### Films that contain nickel and their net spin moment per atom, work function and density of states near the Fermi level

We calculated the net spin moment per atom, work function and density of states near the Fermi level of 14 films that contain nickel with PBE, using VASP 6.6.1. The results are given in the table. Structural relaxation had been done with PBEsol before these calculations.

```json
[
  {"crystal": "NiCuO4(110)", "crystal structure": "Imma", "film": "7.9 Å", "net moment per atom (μB)": 0.107, "work function (eV)": 6.668, "DOS within 0.2 eV of the Fermi level (states/eV per atom)": 0.534},
  {"crystal": "V2Ni3Si4(111)", "crystal structure": "–", "film": "9 Å, V at the surface", "net moment per atom (μB)": 0.288, "work function (eV)": 3.917, "DOS within 0.2 eV of the Fermi level (states/eV per atom)": 0.625},
  {"crystal": "MnInNi2(110)", "crystal structure": "Heusler", "film": "8.4 Å", "net moment per atom (μB)": 1.087, "work function (eV)": 4.457, "DOS within 0.2 eV of the Fermi level (states/eV per atom)": 0.677},
  {"crystal": "Fe2CoNi(110)", "crystal structure": "P4/mmm", "film": "8.1 Å", "net moment per atom (μB)": 1.980, "work function (eV)": 4.750, "DOS within 0.2 eV of the Fermi level (states/eV per atom)": 0.798},
  {"crystal": "FeCoNi2(110)", "crystal structure": "Pmmm", "film": "4.0 Å", "net moment per atom (μB)": 1.415, "work function (eV)": 5.058, "DOS within 0.2 eV of the Fermi level (states/eV per atom)": 1.010},
  {"crystal": "MnCoNiPt(110)", "crystal structure": "–", "film": "8 Å, Mn at the surface", "net moment per atom (μB)": 1.596, "work function (eV)": 4.885, "DOS within 0.2 eV of the Fermi level (states/eV per atom)": 1.081},
  {"crystal": "CrFeNiCu(110)", "crystal structure": "P4mm", "film": "3.4 Å", "net moment per atom (μB)": 0.813, "work function (eV)": 4.548, "DOS within 0.2 eV of the Fermi level (states/eV per atom)": 1.103},
  {"crystal": "CoNiPt2(110)", "crystal structure": "Pmmm", "film": "8.6 Å", "net moment per atom (μB)": 0.839, "work function (eV)": 5.266, "DOS within 0.2 eV of the Fermi level (states/eV per atom)": 1.203},
  {"crystal": "Mn2Co3Ni3(111)", "crystal structure": "–", "film": "8 Å, Co at the surface", "net moment per atom (μB)": 1.647, "work function (eV)": 4.985, "DOS within 0.2 eV of the Fermi level (states/eV per atom)": 1.246},
  {"crystal": "CoNiCu(100)", "crystal structure": "Imm2", "film": "6.1 Å", "net moment per atom (μB)": 0.818, "work function (eV)": 4.443, "DOS within 0.2 eV of the Fermi level (states/eV per atom)": 1.258},
  {"crystal": "CrNi3(100)", "crystal structure": "I4/mmm", "film": "6.9 Å", "net moment per atom (μB)": 0.372, "work function (eV)": 4.660, "DOS within 0.2 eV of the Fermi level (states/eV per atom)": 1.260},
  {"crystal": "CoNi2CuIr(001)", "crystal structure": "–", "film": "12 Å, Ir at the surface", "net moment per atom (μB)": 0.515, "work function (eV)": 5.368, "DOS within 0.2 eV of the Fermi level (states/eV per atom)": 1.300},
  {"crystal": "CoNi2CuPt(001)", "crystal structure": "–", "film": "12 Å, Pt at the surface", "net moment per atom (μB)": 0.576, "work function (eV)": 5.385, "DOS within 0.2 eV of the Fermi level (states/eV per atom)": 1.340},
  {"crystal": "FeCoNi(010)", "crystal structure": "Imm2", "film": "3.5 Å", "net moment per atom (μB)": 1.788, "work function (eV)": 4.640, "DOS within 0.2 eV of the Fermi level (states/eV per atom)": 1.523}
]
```

We find no clear link between the work function and the net spin moment per atom here. For the 4 crystals that contain iron, the mean net spin moment per atom is 1.499 μB, against 0.784 μB for the rest.